This table gives the volume per atom, formation energy and net spin moment per atom of 10 crystals that contain oxygen. The values come from AM05 calculations run in SIESTA 5.4.2.

```
crystal,structure,volume per atom (Å³),formation energy (eV/atom),net moment per atom (μB)
FePO3,R3m,12.54,-1.30,0.000
K2LiOs2O6,R-3,13.84,-1.33,0.087
Fe2RuBiO6,R3,11.39,-1.07,0.100
Sr2NiMoO6,Fm-3m,12.03,-2.30,0.200
Ba2NiMoO6,Fm-3m,12.87,-2.30,0.200
BaSrNiMoO6,F-43m,12.45,-2.29,0.200
BaSrRu2O6,Imm2,12.41,-1.88,0.321
Li3Ni2SbO6,C2/m,9.47,-1.42,0.333
Ba2NbFeO6,P4/mmm,13.21,-2.63,0.399
Ba2TaFeO6,Fm-3m,13.29,-2.67,0.485
```

As a rule, a higher formation energy comes with a smaller net spin moment per atom. The trend is clear but not strict. Li3Ni2SbO6 and Sr2NiMoO6 go against this tendency. Li3Ni2SbO6 has the higher formation energy of the two (-1.42 eV/atom against -2.30 eV/atom). Yet its net spin moment per atom is larger (0.333 μB against 0.200 μB).

For the 5 crystals that contain barium, the net spin moment per atom averages 0.321 μB. For all others it averages 0.144 μB. Among these crystals, the net spin moment per atom is largest for Ba2TaFeO6 (0.485 μB). It is smallest for FePO3 (0.000 μB).